For each of 6 crystals that contain molybdenum, the workflow calculated the transverse speed of sound and Young's modulus with MACE-MPA-0, using MACE. The results are collected in the following table.

```
crystal   structure  transverse speed of sound (km/s)  Young's modulus (GPa)
HfTiMoN3       I4mm                             3.415                    290
ZrMo2N3        C2/m                             2.973                    196
CrMo5Si2      P-4m2                             3.705                    302
ZrVMoN3        I4mm                             3.364                    221
Ti2MoN3        Immm                             4.103                    299
MoSn3S8        R-3m                             2.281                     54
```

- Of the crystals in the table, Ti2MoN3 has the highest transverse speed of sound, at 4.103 km/s, and MoSn3S8 the lowest transverse speed of sound, at 2.281 km/s.
- The two properties tend to move together: where the transverse speed of sound is higher, the Young's modulus is usually higher too.
- A counterexample appears with Ti2MoN3 and CrMo5Si2: with 4.103 km/s against 3.705 km/s, Ti2MoN3 has the higher transverse speed of sound, and still its Young's modulus is lower, at 299 GPa compared with 302 GPa.